Calculated effective electron mass and effective hole mass for crystals of two elements

Each of the 8 crystals of two elements in the table was calculated with LDA in SIESTA 5.4.2, and the columns give the effective electron mass and effective hole mass that came out. Before these calculations, the structures had already been relaxed with PBE+D3(BJ).

```
crystal	electron mass (mₑ)	hole mass (mₑ)
Bi2S3 (Pnma)	0.451	1.3
InSe (C2/m)	0.216	0.2
SnO (Cmc2_1)	0.266	0.9
GaSe (P-6m2)	0.085	0.2
HfS2 (CdI2 type)	0.526	0.6
SiSe2 (Ibam)	0.570	1.2
Sb2Se3 (Pnma)	0.164	0.4
SiS2 (Ibam)	0.894	1.4
```

The mean effective hole mass is 0.5 mₑ among the 4 crystals that contain selenium and 1.1 mₑ among the rest. Most crystals with a larger effective hole mass also show a larger effective electron mass, but this holds as a tendency rather than a rule. An example that breaks the trend is Bi2S3, which has a larger effective hole mass than HfS2 (1.3 mₑ and 0.6 mₑ) but an effective electron mass that is smaller (0.451 mₑ and 0.526 mₑ).